## Computed shear modulus and elastic constant C11 of crystals that contain mercury

The values of shear modulus and elastic constant C11 in the table come from PET-OMAD-S calculations in UPET on 9 crystals that contain mercury.

```
crystal            shear modulus (GPa)  C11 (GPa)
ZnHgS2 (P6_3mc)                     23       91.0
ZnHgTeS (R3m)                       19       84.7
Hg2SeS (P3m1)                       14       71.9
MgHgSe2 (R3m)                       13       70.2
HgSnTeSe (P4/mmm)                   20       68.9
ZnHgAsBr (R3m)                      13       66.9
Cd3HgSe4 (P-43m)                    15       62.2
Cd2HgTe3 (P3m1)                     12       60.0
HgCdTe2 (P6_3mc)                    10       53.2
```

A higher shear modulus tends to go with a higher elastic constant C11 in this set. One exception involves Cd3HgSe4 and MgHgSe2. The shear modulus of Cd3HgSe4 is higher (15 GPa against 13 GPa), but its elastic constant C11 is lower (62.2 GPa against 70.2 GPa). ZnHgS2 shows the highest shear modulus in the table (23 GPa), while HgCdTe2 shows the lowest (10 GPa). The mean shear modulus reaches 19 GPa among the 3 crystals that contain sulfur and 14 GPa among the rest.